Calculations with PBEsol in SIESTA were carried out for 9 crystals of space group P-3m1, and the resulting density of states near the Fermi level, density, volume per atom and maximum zone-centre phonon frequency without LO shift are collected below.

| crystal | DOS within 0.2 eV of the Fermi level (states/eV per atom) | density (g/cm³) | volume per atom (Å³) | max. phonon at Γ, no LO shift (cm⁻¹) |
|---|---|---|---|---|
| RuMoN2 | 0.83 | 9.591 | 9.74 | 546.1 |
| NbMoN2 | 0.38 | 8.789 | 10.24 | 612.0 |
| Zr2NbO6 | 0.71 | 6.412 | 10.69 | 565.9 |
| CaAl2Si2 | 0.14 | 2.418 | 20.64 | 389.0 |
| CuAu3Sn4 | 0.35 | 10.770 | 21.77 | 225.3 |
| SrAl2Si2 | 0.15 | 2.960 | 22.19 | 375.8 |
| Ba2TiSbS6 | 0.17 | 4.428 | 23.87 | 352.8 |
| Cd2SnSe3 | 0.09 | 6.676 | 24.06 | 171.8 |
| Au3Sn2Sb4 | 0.39 | 9.305 | 26.08 | 130.6 |

Crystals with a higher maximum zone-centre phonon frequency without LO shift tend to have a smaller volume per atom, though not without exceptions. The tendency does not hold for NbMoN2 compared with RuMoN2. With maximum zone-centre phonon frequency without LO shift values of 612.0 cm⁻¹ and 546.1 cm⁻¹, their volumes per atom are 10.24 Å³ and 9.74 Å³, so the volume per atom of NbMoN2 is larger. Values of the maximum zone-centre phonon frequency without LO shift range from 130.6 cm⁻¹ for Au3Sn2Sb4 to 612.0 cm⁻¹ for NbMoN2. Among the 3 crystals that contain tin, the maximum zone-centre phonon frequency without LO shift averages 175.9 cm⁻¹, against 473.6 cm⁻¹ among the others.